# Mean nearest-neighbour distance, density of states at the Fermi level and layer spacing calculated for sheets that contain selenium

Here we turn to 9 sheets that contain selenium, whose mean nearest-neighbour distance, density of states at the Fermi level and layer spacing were calculated with PBE+D3(BJ). All calculations were made in the unnamed plane-wave code, and the table below sets out the results.

| crystal | form | mean nearest-neighbour distance (Å) | DOS at the Fermi level (states/eV per atom) | layer spacing (Å) |
|---|---|---|---|---|
| NbSeS | 2 layers | 2.51 | 0.98 | 6.170 |
| TaSe2 | 5 layers | 2.60 | 0.91 | 6.354 |
| TaSnSe4 | 2 layers | 2.61 | 0.43 | 5.951 |
| TiSnSe4 | 4 layers | 2.59 | 0.28 | 5.924 |
| HfTeSe | 3 layers | 2.74 | 0.24 | 6.389 |
| TiSnSe2S2 | 3 layers | 2.50 | 0.21 | 5.920 |
| PtSe2 | 3 layers | 2.52 | 0.16 | 4.908 |
| GaSbTeSe2 | 2 layers | 2.76 | 0.16 | 9.465 |
| ZrTiSe4 | 2 layers | 2.59 | 0.15 | 5.988 |

In this set of crystals, knowing the density of states at the Fermi level tells us little about the layer spacing. The two show no clear connection. Of all the crystals in the table, NbSeS has the highest density of states at the Fermi level, 0.98 states/eV per atom, and ZrTiSe4 the lowest, 0.15 states/eV per atom.